**Point defects in crystals that contain mercury, with calculated defect formation energy, outward shift of the neighbours and maximum shift of a host atom**

Calculations with PBEsol in VASP 6.6.1 gave the defect formation energy, outward shift of the neighbours and maximum shift of a host atom of 17 point defects in crystals that contain mercury, which are collected in the table.

| crystal | crystal structure | defect | defect formation energy (eV) | mean outward shift of neighbours (Å) | max. shift of a host atom (Å) |
|---|---|---|---|---|---|
| HgTe | wurtzite | Hg vacancy, cell of 35 atoms | 1.4 | -0.303 | 0.3 |
| Cd3HgSe4 | Pm | Cd-on-Hg antisite, −1.2% biaxial strain in the (100) plane, cell of 32 atoms | -0.8 | -0.019 | 0.0 |
| CdHgTeSe | R3m | Te-on-Hg antisite, cell of 28 atoms | 1.6 | 0.098 | 0.2 |
| LaHg2 | P6/mmm | Hg vacancy, cell of 35 atoms | 1.4 | -0.161 | 0.2 |
| Ba2CuHgO4 | P4/mmm | Cu vacancy, cell of 31 atoms | 1.4 | 0.135 | 0.1 |
| HgSe | P3_121 | Hg vacancy, cell of 23 atoms | 1.6 | 0.121 | 0.3 |
| Zn2CdHg3Te6 | Cm | Hg-on-Zn antisite (site 2 of 2), cell of 24 atoms | 0.5 | 0.136 | 0.2 |
| HgZnTe2 | P3m1 | Te-on-Hg antisite, cell of 36 atoms | 1.7 | 0.117 | 0.4 |
| CsHgCl3 | cubic perovskite | Hg vacancy, cell of 39 atoms | 1.4 | 0.238 | 0.2 |
| CdHg2Te3 | P3m1 | Cd-on-Te antisite (next to 4 Hg), cell of 24 atoms | 1.5 | 0.008 | 0.4 |
| Mg2HgTe2Se | I-4m2 | Mg-on-Hg antisite, +2.4% biaxial strain in the (001) plane, cell of 30 atoms | -1.4 | -0.032 | 0.0 |
| Na2HgSn | F-43m | Hg vacancy, cell of 31 atoms | 1.0 | -0.158 | 0.3 |
| CdHgS2 | P3m1 | S vacancy (site 5 of 6), cell of 35 atoms | 2.1 | -0.373 | 1.1 |
| Mg2ZnHgO4 | P4/mmm | Mg vacancy, cell of 31 atoms | 3.8 | 0.203 | 0.2 |
| Cd3HgTe4 | Pm | Cd-on-Hg antisite, cell of 32 atoms | -0.5 | -0.007 | 0.0 |
| Zn3HgSeS3 | P3m1 | S-on-Se antisite, cell of 32 atoms | -0.3 | -0.081 | 0.1 |
| Hg4TeSeS2 | P-4m2 | Se-on-Te antisite, cell of 32 atoms | -0.2 | -0.114 | 0.1 |

In this table the outward shift of the neighbours and the defect formation energy show no clear relation. Averaged over the 3 crystals that contain sulfur, the outward shift of the neighbours is -0.189 Å, against 0.027 Å for the remaining crystals. Among these crystals the outward shift of the neighbours is largest for the Hg vacancy in CsHgCl3 (0.238 Å) and smallest for the S vacancy in CdHgS2 (-0.373 Å). All defects are taken as neutral. Their energies are given for exchange of atoms with the pure elements.